**Films with (001) faces that contain nitrogen compared by ionisation energy and electron affinity**

For 13 films with (001) faces that contain nitrogen, the ionisation energy and electron affinity listed here come from calculations with PBEsol, carried out in Quantum ESPRESSO 7.5.

```
crystal	crystal structure	film	ionisation energy (eV)	electron affinity (eV)
Sr2NF(001)	–	13 Å, F at the surface	2.6	1.562
Hf2N2O(001)	C2/c	4.8 Å	2.7	2.166
YScInN3(001)	–	10 Å, Y at the surface	2.9	2.332
ZrNF(001)	P2_1/c	5.3 Å	3.0	1.537
Sr10N5Cl2F3(001)	–	13 Å, Cl at the surface	3.2	2.000
Sc2AlN3(001)	Immm	18.3 Å	3.4	2.796
Sc2InN3(001)	–	10 Å, Sc at the surface	3.8	3.076
Sr10Br2N5F3(001)	–	13 Å, Br at the surface	3.8	2.718
Y2ScN3(001)	–	15 Å, Sc at the surface	4.3	4.284
ScAlInN3(001)	–	10 Å, Al at the surface	4.9	4.824
CsReN2F2(001)	C2/c	6.1 Å	5.4	3.691
SiGeN2O(001)	P2_1	14.4 Å	6.5	3.768
TaNO(001)	P2_1/c	7.7 Å	7.0	5.101
```

- The ionisation energy spans a range from 2.6 eV for Sr2NF(001) up to 7.0 eV for TaNO(001).
- Broadly speaking, a higher ionisation energy goes hand in hand with a larger electron affinity in this table.
- ZrNF(001) and Hf2N2O(001) go against the tendency: ZrNF(001) has the higher ionisation energy of the two (3.0 eV against 2.7 eV), while its electron affinity is smaller (1.537 eV against 2.166 eV).
- Another counterexample comes from Sr10N5Cl2F3(001) and YScInN3(001). Although Sr10N5Cl2F3(001) has a higher ionisation energy (3.2 eV versus 2.9 eV), its electron affinity is smaller than that of YScInN3(001), at 2.000 eV against 2.332 eV.
- A mean ionisation energy of 5.4 eV for the 3 crystals that contain oxygen stands against 3.7 eV for all the others.